In this exercise we work with 6 crystals with the antifluorite structure, whose lattice parameter a, density, formation energy and minimum direct gap were computed at the PBEsol level in the unnamed code.

```
crystal   a (Å)  density (g/cm³)  formation energy (eV/atom)  minimum direct gap (eV)
Be2C     4.3107            2.491                      -0.268                    4.117
Li2O     4.5798            2.066                      -1.869                    5.345
Mg2C     5.4237            2.524                       0.243                    1.480
Ca2C     6.2051            2.562                       0.296                    0.163
K2O      6.3351            2.461                      -1.063                    2.415
Ca2Ge    7.1144            2.818                      -0.615                    0.507
```

Next, set minimum direct gap against lattice parameter a. On the whole, the crystals with a larger minimum direct gap are those with a smaller lattice parameter a. Against the tendency, Li2O combines a larger minimum direct gap than Be2C (5.345 eV against 4.117 eV) with a lattice parameter a that is larger (4.5798 Å against 4.3107 Å).